We calculated the density, band gap and mean nearest-neighbour distance for 7 crystals of space group R-3 that contain fluorine and collected the results in the table below. The method was PBEsol, and the program was SIESTA. We did not calculate the mean atomic mass. It came straight from the formula of each crystal.

| crystal | density (g/cm³) | band gap (eV) | mean nearest-neighbour distance (Å) | mean atomic mass (u) |
|---|---|---|---|---|
| VOF | 4.48 | 0.000 | 1.960 | 29 |
| ZrPdF6 | 4.34 | 0.000 | 2.034 | 39 |
| AlInF6 | 4.40 | 4.765 | 1.863 | 32 |
| LiAsF6 | 3.45 | 4.616 | 1.820 | 24 |
| CsAsF6 | 3.90 | 4.770 | 1.956 | 40 |
| NiF3 | 4.59 | 0.330 | 1.845 | 29 |
| SiPbF6 | 5.45 | 5.557 | 1.812 | 44 |

When we sorted the crystals by band gap, the mean nearest-neighbour distance mostly went the other way: where the band gap was larger, the mean nearest-neighbour distance was usually smaller. The trend breaks for CsAsF6 and LiAsF6. Although the band gap of CsAsF6 is larger (4.770 eV, compared with 4.616 eV for LiAsF6), the mean nearest-neighbour distance of CsAsF6 is larger (1.956 Å, compared with 1.820 Å).